Volumes per atom of crystals that contain ruthenium

For 15 crystals that contain ruthenium, the volumes per atom were calculated with PBE using VASP, and the results are collected below. The mean atomic mass needs no calculation, since the formula alone fixes it.

```
crystal     structure  mean atomic mass (u)  volume per atom (Å³)
Cr5Ru           F-43m                    60                 12.21
RuSi        CsCl type                    65                 12.65
Ir2Ru3       P6_3/mmc                   138                 14.12
Ru4Mo           P-6m2                   100                 14.19
PtRu3           Fm-3m                   125                 14.70
Al3Ru           Pm-3n                    46                 14.79
PdRu5Si        P4/mmm                    91                 14.94
HfRu5           F-43m                   114                 15.50
InRu3           Pm-3n                   105                 15.66
RuSi4           F-43m                    43                 15.92
Ta2Ru        P6_3/mmc                   154                 16.84
Ru4B           P6/mmm                    83                 17.58
RuS2           I4/mmm                    55                 18.58
Ta2Ru    antifluorite                   154                 19.52
NaRu      zinc blende                    62                 28.90
```

The largest volume per atom belongs to NaRu, and the smallest to Cr5Ru. In this table, the mean atomic mass and the volume per atom show no clear relation.